The table below lists the density and volume per atom of 16 crystals that contain titanium, calculated with LDA in ABINIT. Whereas the other quantities were calculated, the mean atomic mass is fixed by the chemical formula.

| crystal | mean atomic mass (u) | density (g/cm³) | volume per atom (Å³) |
|---|---|---|---|
| TiW (Cmmm) | 115.9 | 12.62 | 15.24 |
| TiPd (P4/mmm) | 77.1 | 8.81 | 14.54 |
| TiRh (P4/mmm) | 75.4 | 8.89 | 14.08 |
| TiNb (Cmmm) | 70.4 | 7.11 | 16.43 |
| TiSe2 (CdI2 type) | 68.6 | 5.76 | 19.76 |
| TiSe (NiAs type) | 63.4 | 6.53 | 16.13 |
| Ti3Ag (Cu3Au type) | 62.9 | 6.57 | 15.89 |
| TiAs (NiAs type) | 61.4 | 6.12 | 16.67 |
| TiNi (CsCl type) | 53.3 | 6.99 | 12.66 |
| Ti3Al (P-6m2) | 42.6 | 4.40 | 16.08 |
| TiSi (Cmmm) | 38.0 | 4.57 | 13.79 |
| TiAl (WC type) | 37.4 | 3.95 | 15.72 |
| TiSi2 (Immm) | 34.7 | 4.25 | 13.54 |
| TiAl3 (Pmm2) | 32.2 | 3.45 | 15.48 |
| TiO (WC type) | 31.9 | 5.79 | 9.16 |
| TiO2 (P4_2/mnm) | 26.6 | 4.39 | 10.08 |

A tendency can be observed for the density to be higher in crystals whose mean atomic mass is higher, though not without exceptions. Compared with TiNi, TiSe2 has the higher mean atomic mass (68.6 u against 53.3 u) and nevertheless the lower density (5.76 g/cm³ against 6.99 g/cm³), contrary to the tendency. Despite having heavier atoms, TiSe2 is less dense than TiNi. Density being the ratio of mean atomic mass to volume per atom, the explanation lies in the volumes: each atom of TiSe2 takes up 19.76 Å³, while each atom of TiNi takes up 12.66 Å³. Another case of this kind concerns Ti3Al and TiO. Of the two, Ti3Al has the higher mean atomic mass, 42.6 u as opposed to 31.9 u, whereas its density is lower: 4.40 g/cm³ against 5.79 g/cm³ for TiO. Although the atoms of Ti3Al are heavier, it is the less dense of the two. This is because they occupy more space, with a volume per atom of 16.08 Å³ against 9.16 Å³ for TiO. Since density is the mean atomic mass divided by the volume per atom, the additional volume more than compensates for the greater mass. The mean density is 3.93 g/cm³ for the 3 crystals that contain aluminium and 6.80 g/cm³ for those that do not. Among these crystals, the density is highest for TiW (12.62 g/cm³) and lowest for TiAl3 (3.45 g/cm³).